For 13 crystals that contain palladium, the density and volume per atom were computed at the MACE-MPA-0 level with MACE 0.3.16. The table gives the results. Unlike the other columns, the mean atomic mass comes from the formula and not from the calculations.

```
crystal,density (g/cm³),mean atomic mass (u),volume per atom (Å³)
PdBi (rock salt),11.192,157.7,23.4
HfPdSi (Pnma),10.627,104.3,16.3
LaGdPd2Sb4 (P4mm),8.218,124.5,25.2
Ag3Pd3Sn2 (R3m),10.284,110.0,17.8
TiPd7 (I4/mmm),10.757,99.1,15.3
Cu2Au3Pd2Si3 (P2/m),10.666,101.5,15.8
NiAuPdSn (P3m1),10.526,120.2,19.0
Ni2AuPd (Pmm2),12.388,105.2,14.1
ZnPdO2 (Pmna),6.739,50.9,12.6
PdPtS2 (Pmmm),7.887,91.4,19.2
La4CuPdO8 (C2/m),6.549,61.0,15.5
CrPdO2 (R-3m),6.573,47.6,12.0
AgAuPd2Sn2 (P3m1),11.258,125.9,18.6
```

The density is highest for Ni2AuPd at 12.388 g/cm³ and lowest for La4CuPdO8 at 6.549 g/cm³. The table shows a tendency for the density to rise along with the mean atomic mass. Compare LaGdPd2Sb4 and TiPd7: the mean atomic mass is 124.5 u for LaGdPd2Sb4 and 99.1 u for TiPd7, while the density is 8.218 g/cm³ and 10.757 g/cm³. Against the tendency, the density of LaGdPd2Sb4 is lower. The atoms of LaGdPd2Sb4 are heavier than those of TiPd7, yet LaGdPd2Sb4 has the lower density. This follows from its larger volume per atom, 25.2 Å³ compared with 15.3 Å³. For LaGdPd2Sb4 the mean atomic mass is 124.5 u and the density 8.218 g/cm³. For AgAuPd2Sn2 the values are 125.9 u and 11.258 g/cm³, close in the first and clearly different in the second.